Crystals that contain potassium: calculated effective electron mass and minimum direct gap

Here we compare 7 crystals that contain potassium in terms of their effective electron mass and minimum direct gap. The values were computed with rSCAN, using Quantum ESPRESSO. These calculations start from structures previously relaxed with r2SCAN. The mean atomic mass is not a result of the calculations. It follows directly from the chemical formula.

```
crystal         structure  electron mass (mₑ)  mean atomic mass (u)  minimum direct gap (eV)
KNbO3                 R3m               0.775                  36.0                      3.6
KF              rock salt               0.542                  29.0                      6.8
KZnF3    cubic perovskite               0.460                  32.3                      6.6
KTaO3    cubic perovskite               0.402                  53.6                      2.9
KAgCl2              P-3m1               0.386                  54.5                      3.2
KBr             rock salt               0.379                  59.5                      4.9
K2PtC2              P-3m1               0.249                  59.5                      1.0
```

The minimum direct gap spans a range from 1.0 eV for K2PtC2 to 6.8 eV for KF. Crystals with a larger minimum direct gap mostly show a lower mean atomic mass, even if a few do not follow this pattern. One exception is KBr: its minimum direct gap of 4.9 eV is larger than that of KTaO3 (2.9 eV), but its mean atomic mass, 59.5 u, is higher than the 53.6 u of KTaO3.